## Computed formation energy, density and mean nearest-neighbour distance for crystals that contain silver

The table lists the formation energy, density and mean nearest-neighbour distance of 11 crystals that contain silver, calculated with r2SCAN+D3(BJ) in the unnamed code.

```
crystal     structure  formation energy (eV/atom)  density (g/cm³)  mean nearest-neighbour distance (Å)
AlGaAg2O4        R-3m                      -1.818             6.88                                1.986
AlAgO2         P4/mmm                      -1.542             5.79                                1.997
InAg6Sn        P4/mmm                      -0.003            10.06                                2.918
GaAgSe2         I-42d                      -0.521             5.70                                2.467
LaAg2          P6/mmm                      -0.270             8.20                                2.946
Ag4Br3Cl        P-43m                      -0.524             5.08                                2.618
Ag4BrCl3        P-43m                      -0.558             4.73                                2.589
Ta2Al5Ag       P4/mmm                      -0.112             7.85                                2.738
InAgO2         P4/mmm                      -0.693             7.39                                2.207
GaAgO2         P4/mmm                      -0.854             6.92                                2.054
Ag2HgGeSe4      I-42m                      -0.224             6.40                                2.477
```

AlGaAg2O4 marks the lower end of the mean nearest-neighbour distance values with 1.986 Å, and LaAg2 the upper end with 2.946 Å. In general, the mean nearest-neighbour distance rises with the formation energy, although not in every case.

GaAgSe2 departs from this tendency: its formation energy is higher than that of Ag4BrCl3 (-0.521 eV/atom against -0.558 eV/atom), yet its mean nearest-neighbour distance is smaller (2.467 Å against 2.589 Å). In the series AlAgO2 1.997 Å, GaAgO2 2.054 Å, InAgO2 2.207 Å, one element moves down its group from entry to entry, and the mean nearest-neighbour distance increases every time.